**Summary of minimum optical phonon frequency, maximum zone-centre phonon frequency without LO shift and mean nearest-neighbour distance for crystals of space group P-1**

For 12 crystals of space group P-1, the minimum optical phonon frequency, maximum zone-centre phonon frequency without LO shift and mean nearest-neighbour distance were calculated with r2SCAN+D3(BJ) in the unnamed code. The results are given in the following table.

```
crystal	min. optical phonon at Γ (cm⁻¹)	max. phonon at Γ, no LO shift (cm⁻¹)	mean nearest-neighbour distance (Å)
C4S3F4	36.5	1531	1.486
C8NCl4	32.0	2269	1.455
H13C14S2N2	32.7	3112	1.199
H2C7S6	47.4	3177	1.437
As2H2C9S2Cl2	29.7	3183	1.455
H8C13	41.2	3188	1.157
H5C9Cl	25.1	3207	1.209
H6C14SN2OF2	48.5	3209	1.237
PH13C16O2	44.3	3236	1.186
H6Se4C13	23.6	3237	1.309
H25C23NO4	27.1	3294	1.147
H5C5N3O	54.4	3589	1.145
```

As a rule, though not without exceptions, the crystals with the higher maximum zone-centre phonon frequency without LO shift are those with the smaller mean nearest-neighbour distance. The tendency is not followed by H6Se4C13 and H8C13. Here H6Se4C13 has the higher maximum zone-centre phonon frequency without LO shift, 3237 cm⁻¹ compared with 3188 cm⁻¹, while its mean nearest-neighbour distance of 1.309 Å is larger than the value of 1.157 Å for H8C13. The results for As2H2C9S2Cl2 and H13C14S2N2 do not follow the tendency either. As2H2C9S2Cl2 shows the higher maximum zone-centre phonon frequency without LO shift of the two (3183 cm⁻¹ compared with 3112 cm⁻¹), whereas its mean nearest-neighbour distance, at 1.455 Å, is larger than the value of 1.199 Å obtained for H13C14S2N2. Of the crystals in the table, H5C5N3O has the highest maximum zone-centre phonon frequency without LO shift, at 3589 cm⁻¹, and C4S3F4 has the lowest, at 1531 cm⁻¹.